Using RPBE in VASP 6.6.1, we calculated the net spin moments per atom of 8 crystals that contain titanium, and the results are listed below. Before these calculations, the crystal structures were relaxed with PBE. For mean atomic mass, the formula is all that is needed, so this column is not a calculated property.

| crystal | structure | mean atomic mass (u) | net moment per atom (μB) |
|---|---|---|---|
| Ti3InO6 | R3 | 35 | 0.30 |
| Y2TiNiO6 | P2_1/c | 38 | 0.20 |
| YTiO3 | Pnma | 37 | 0.20 |
| TiInO3 | R3c | 42 | 0.15 |
| TiPd6Si3Ge3 | P3m1 | 76 | 0.08 |
| TiIn3O6 | R3 | 49 | 0.05 |
| TiTa8AlC6 | P-6m2 | 100 | 0.04 |
| TiCo6Si3Ge3 | P3m1 | 54 | 0.04 |

Splitting the table, the 5 entries that contain oxygen come out at a mean net spin moment per atom of 0.18 μB, compared with 0.05 μB for the remainder. Crystals with a higher mean atomic mass tend to have a smaller net spin moment per atom, though there are exceptions. Exceptions exist. For TiPd6Si3Ge3, the mean atomic mass is 76 u and the net spin moment per atom 0.08 μB, for TiIn3O6 they are 49 u and 0.05 μB, so the mean atomic mass of TiPd6Si3Ge3 is higher while its net spin moment per atom is larger.

Whether every one of these crystals can be synthesised is not something these calculations answer, and a few are purely hypothetical.